On the band gaps of crystals of space group Pnnm

For 8 crystals of space group Pnnm, the band gaps were calculated with r2SCAN+rVV10 in VASP, and the results are collected in the following table. The geometries had been obtained in advance by relaxation with PBEsol. It should be borne in mind that the mean atomic mass is determined by the chemical formula alone and was not calculated.

```
crystal    band gap (eV)  mean atomic mass (u)
PdBi2              0.000                174.79
Ca3In2Bi4          0.000                131.75
CoNiSn2            0.000                 88.76
RuAs2              0.605                 83.64
CuSe2              0.000                 73.83
InS                1.264                 73.44
Ca3In2As4          0.610                 72.17
RuP2               0.647                 54.34
```

Although CuSe2 and InS hardly differ in the mean atomic mass, at 73.83 u and 73.44 u, a clear difference is seen in the band gap, at 0.000 eV and 1.264 eV. In general, a higher mean atomic mass is accompanied by a smaller band gap, although the relation is not strict. Comparison of RuAs2 with CuSe2 shows a departure from this pattern. The mean atomic mass of RuAs2 is higher (83.64 u compared with 73.83 u), whereas its band gap is larger (0.605 eV compared with 0.000 eV).